We ran revPBE+D3 calculations in SIESTA for 13 crystals that contain cadmium. The table shows the resulting mean nearest-neighbour distance, density and formation energy. Mean atomic masses were not calculated. They were taken from the formulas.

```
crystal            mean nearest-neighbour distance (Å)  density (g/cm³)  mean atomic mass (u)  formation energy (eV/atom)
HgCdTe2 (R3m)                                     2.84             6.64                142.05                     −0.1980
ZnBe2CdTe4 (Cm)                                   2.51             5.56                 88.28                     −0.2127
Cd2AsI (P3m1)                                     2.71             5.27                106.66                     −0.3050
Zn2CdTe3 (C222_1)                                 2.69             5.59                104.33                     −0.3050
ZnBe2CdTe3Se (Cm)                                 2.41             5.51                 82.20                     −0.3221
Cd3HgTe3S (Ima2)                                  2.66             6.22                119.08                     −0.3441
CdHgS2 (R3m)                                      2.54             6.14                 94.28                     −0.5052
ZnBe2CdTeSe3 (Cm)                                 2.33             5.25                 70.04                     −0.5185
Mg2CdHgI8 (Pm)                                    2.79             4.72                114.73                     −1.0755
MgCdI4 (P2_1/m)                                   2.79             4.41                107.39                     −1.1381
Mg6ZnCdS8 (Cmmm)                                  2.60             3.33                 36.26                     −1.4157
Mg6ZnCdO8 (Cmmm)                                  2.11             4.58                 28.23                     −2.3329
CsRbCd2F6 (Fm-3m)                                 2.47             4.84                 55.72                     −2.6641
```

In this table, mean atomic mass and mean nearest-neighbour distance tend to rise together. Compare ZnBe2CdTe3Se (mean atomic mass 82.20 u, mean nearest-neighbour distance 2.41 Å) with Mg6ZnCdS8 (mean atomic mass 36.26 u, mean nearest-neighbour distance 2.60 Å). Here the crystal with the higher mean atomic mass has the smaller mean nearest-neighbour distance. The mean nearest-neighbour distance ranges from 2.11 Å for Mg6ZnCdO8 to 2.84 Å for HgCdTe2.